Each row of the table belongs to one of 11 crystals of space group P3m1 and shows its elastic constant C12, Young's modulus and Debye temperature, as the unnamed code calculates them with PBE.

```
crystal     C12 (GPa)  Young's modulus (GPa)  elastic Debye temperature (K)
HfNbCrN3          199                  256.4                          485.2
GaBP2              47                  188.0                          601.2
AlGa2AsP2          43                  114.7                          409.6
SiGe7              33                  109.6                          355.6
Ga3As2P            37                  108.3                          354.8
Be3Cd3Se5S         37                   60.1                          255.7
MgZnSe2            38                   51.7                          248.9
LaY                23                   50.2                          195.0
Mg3TeS2            33                   44.3                          274.4
CdHg2Te3           26                   34.2                          138.3
CsInWMoO8          31                   33.7                          213.0
```

Of all entries, HfNbCrN3 has the highest Young's modulus, at 256.4 GPa, and CsInWMoO8 the lowest Young's modulus, at 33.7 GPa. When we move to crystals whose Debye temperature is higher, the Young's modulus mostly becomes higher too. The tendency does not hold for Mg3TeS2 and MgZnSe2. Although Mg3TeS2 has a higher Debye temperature (274.4 K against 248.9 K), its Young's modulus is lower than that of MgZnSe2 (44.3 GPa against 51.7 GPa).

Calculations of this kind do not show whether all of these crystals can be made, and some of them exist only on paper.